Calculated values: elastic constant C12, maximum zone-centre phonon frequency without LO shift, elastic constant C13 and shear modulus of crystals that contain cobalt

Listed below are the elastic constant C12, maximum zone-centre phonon frequency without LO shift, elastic constant C13 and shear modulus of 12 crystals that contain cobalt. All values were calculated with SevenNet-l3i5 in SevenNet.

| crystal | C12 (GPa) | max. phonon at Γ, no LO shift (cm⁻¹) | C13 (GPa) | shear modulus (GPa) |
|---|---|---|---|---|
| CrCoTe2 (P-3m1) | 59.87 | 209.05 | 64 | 31 |
| Al4CoAg (R-3m) | 89.20 | 396.62 | 80 | 27 |
| Al3Co (P4_2/mnm) | 98.70 | 426.61 | 95 | 39 |
| Co2Pt3Si10 (I4/mmm) | 102.42 | 390.59 | 144 | 23 |
| CoNi2WO6 (R3) | 105.11 | 730.19 | 90 | 60 |
| Co2NiPdSn4 (P-3m1) | 117.78 | 228.58 | 99 | 23 |
| MnAlCoCu (P4mm) | 161.25 | 362.74 | 101 | 56 |
| Co3NiSi3Ge (R3) | 162.84 | 392.96 | 157 | 63 |
| Ti3Co8Mo (R3m) | 163.41 | 373.46 | 148 | 78 |
| Al2Co3Rh3 (P-6m2) | 167.67 | 309.84 | 135 | 51 |
| TiNbCo8W2 (P3m1) | 178.92 | 392.65 | 171 | 76 |
| FeCo2Ni (P4/mmm) | 278.23 | 347.61 | 406 | 121 |

The elastic constant C12 is highest for FeCo2Ni (278.23 GPa) and lowest for CrCoTe2 (59.87 GPa). A higher elastic constant C12 mostly goes with a higher elastic constant C13. Against this tendency, Co2NiPdSn4 has a higher elastic constant C12 than Co2Pt3Si10 (117.78 GPa and 102.42 GPa) and still a lower elastic constant C13 (99 GPa and 144 GPa). Al2Co3Rh3 and Co3NiSi3Ge also run counter to the trend, with elastic constant C12 values of 167.67 GPa and 162.84 GPa but elastic constant C13 values of 135 GPa and 157 GPa, respectively, i.e., a higher elastic constant C12 but a lower elastic constant C13 for Al2Co3Rh3.